Calculations with PBEsol in GPAW 26.7.0 give the formation energy and maximum atomic spin moment for the 9 crystals of space group Pmmm in the table below. The mean atomic mass column is read off the formula of each crystal and was not calculated.

| crystal | mean atomic mass (u) | formation energy (eV/atom) | max. spin moment of an atom (μB) |
|---|---|---|---|
| MnFeNiPd | 69.0 | 0.05 | 3.11 |
| Co3Ni7PdPt | 74.1 | 0.04 | 1.74 |
| Co3Ag | 71.2 | 0.28 | 1.71 |
| MnNi2Mo | 67.1 | 0.00 | 2.20 |
| FeCo2Pt | 92.2 | -0.02 | 2.62 |
| NiPd2Pt2Ge | 122.4 | -0.10 | 0.68 |
| Mn2NClF2 | 32.9 | -1.16 | 3.00 |
| Mn3Co2Ni7 | 57.8 | -0.03 | 2.70 |
| Fe6Co5Pd | 61.3 | 0.01 | 2.75 |

In most of the table, the mean atomic mass falls as the maximum atomic spin moment rises, so that a larger maximum atomic spin moment tends to come with a lower mean atomic mass. MnFeNiPd and Mn3Co2Ni7 go against this. Although MnFeNiPd has the larger maximum atomic spin moment of the two (3.11 μB and 2.70 μB), its mean atomic mass of 69.0 u is higher than the 57.8 u of Mn3Co2Ni7.

The maximum atomic spin moment is largest for MnFeNiPd, at 3.11 μB, and smallest for NiPd2Pt2Ge, at 0.68 μB. The 3 crystals that contain platinum have a mean maximum atomic spin moment of 1.68 μB, the others one of 2.58 μB.